### Density of states near the Fermi level and surface energy of films with (100) faces

The table lists the density of states near the Fermi level and surface energy of 11 films with (100) faces, calculated with r2SCAN+D3(BJ) in the unnamed code.

| crystal | crystal structure | film | DOS within 0.2 eV of the Fermi level (states/eV per atom) | surface energy (J/m²) |
|---|---|---|---|---|
| Mg3RuC4(100) | Immm | 8.5 Å | 0.3 | 1.6 |
| ZrAl3(100) | I4/mmm | 10.0 Å | 0.4 | 2.1 |
| Hf4N3(100) | I4/mmm | 11.2 Å | 0.4 | 2.0 |
| Zr2SiGe(100) | Pmn2_1 | 7.6 Å | 0.4 | 2.0 |
| TiSi2(100) | Fddd | 9.5 Å | 0.5 | 2.6 |
| BaCu2As2(100) | I4/mmm | 10.5 Å | 0.5 | 1.1 |
| Li2Mg(100) | Cmcm | 12.2 Å | 0.6 | 0.8 |
| Sr2Cu3O5(100) | Cmmm | 7.8 Å | 0.7 | 1.3 |
| IrO2(100) | P4_2/mnm | 4.5 Å | 0.8 | 2.5 |
| Cu2PS4(100) | I-42m | 13.3 Å | 0.9 | 0.5 |
| Zr3Si(100) | P4_2/n | 10.9 Å | 1.0 | 2.3 |

The density of states near the Fermi level and the surface energy show no systematic relation here. With 1.0 states/eV per atom, the density of states near the Fermi level of Zr3Si(100) is the highest in the set. With 0.3 states/eV per atom, that of Mg3RuC4(100) is the lowest.